Calculated bulk modulus, volume per atom and Young's modulus of crystals that contain gold

Each row of the table is one of 11 crystals that contain gold. The bulk modulus, volume per atom and Young's modulus are given for each. The calculations used MACE-MPA-0 and were run in MACE.

```
crystal	structure	bulk modulus (GPa)	volume per atom (Å³)	Young's modulus (GPa)
Au3Pd3Ir4	Pmmn	197	15.6	174
CuAu2Pt3	C2/m	195	15.8	130
Ni2AuSn	P4/mmm	136	14.8	117
InAu2	I4/mmm	92	20.0	45
Cu3AgAu2Sn2	Amm2	86	17.3	41
In2Au	antifluorite	52	25.0	45
AgAu3Bi4O8	Imm2	50	18.6	44
AlAuSe2	P3m1	47	25.5	21
In3Au2	P-3m1	45	24.0	20
GaAuGeTeSe3	P1	29	27.5	37
Na4MgAu	I422	16	29.1	18
```

There is a trend here. As the Young's modulus goes up, the bulk modulus tends to go up too. Expect some exceptions. Not every pair follows the trend. For In2Au the Young's modulus is 45 GPa and the bulk modulus is 52 GPa. For Cu3AgAu2Sn2 they are 41 GPa and 86 GPa. So In2Au has the higher Young's modulus, but its bulk modulus is lower. In this set, Au3Pd3Ir4 has the highest Young's modulus: 174 GPa. Na4MgAu lies at the other end, with 18 GPa.